For 12 crystals of three elements, the table gives the minimum direct gap and effective hole mass as calculated with vdW-DF-cx in SIESTA. The crystal structures had been relaxed beforehand with PBEsol.

| crystal | structure | minimum direct gap (eV) | hole mass (mₑ) |
|---|---|---|---|
| Ga2CoO4 | spinel | 0.741 | 3.132 |
| Li4ZrO4 | Cmcm | 4.724 | 2.132 |
| Si3Pb3N8 | R3 | 0.444 | 1.363 |
| CaBeO2 | I-42d | 4.931 | 1.335 |
| Cu5Ag3O4 | Cm | 0.338 | 0.673 |
| Mg5TeS4 | I-4m2 | 2.099 | 0.620 |
| BeSnO2 | I-42d | 0.831 | 0.612 |
| MgGeN2 | Pna2_1 | 2.855 | 0.557 |
| Sc3In2N5 | R-3m | 1.846 | 0.410 |
| BPC2 | P222_1 | 0.732 | 0.296 |
| Cd8Se3S5 | P3m1 | 0.828 | 0.295 |
| Al2AsP | R3m | 2.229 | 0.284 |

No crystal here exceeds CaBeO2 in minimum direct gap, and none falls below Cu5Ag3O4. No tendency connects the effective hole mass with the minimum direct gap among these crystals.